**Effective hole masses across crystals that contain strontium**

For 11 crystals that contain strontium, the effective hole masses given below were calculated at the PBEsol level using GPAW 26.7.0. Unlike the other columns, the mean atomic mass is determined by the formula alone.

| crystal | structure | hole mass (mₑ) | mean atomic mass (u) |
|---|---|---|---|
| SrFe2P4O14 | P-1 | 1.6 | 26.06 |
| Sr3MgHF7 | Amm2 | 2.8 | 35.10 |
| SrMgO2 | P4/mmm | 1.0 | 35.98 |
| Ba2SrTi3O9 | P4mm | 1.2 | 43.32 |
| BaSrO4 | I422 | 1.2 | 48.16 |
| Sr2Ca2SiGe | Pmn2_1 | 0.5 | 59.35 |
| SrSnO2 | P2_1/c | 0.6 | 59.58 |
| SrSiAs2 | I-42d | 0.2 | 66.39 |
| SrGaSnH | P3m1 | 0.1 | 69.27 |
| Sr4Ca4Ge3Sn | Pm | 0.4 | 70.62 |
| BaSrCd4P4 | C2/m | 0.2 | 79.85 |

Among the crystals listed, Sr3MgHF7 has the largest effective hole mass (2.8 mₑ) and SrGaSnH the smallest (0.1 mₑ). Crystals with a higher mean atomic mass tend to have a smaller effective hole mass.

BaSrO4 and SrMgO2 run against this tendency. The mean atomic mass of BaSrO4 is higher (48.16 u against 35.98 u), yet its effective hole mass is larger (1.2 mₑ against 1.0 mₑ). Of the crystals listed, 3 contain tin. Their mean effective hole mass is 0.4 mₑ, while that of the others is 1.1 mₑ.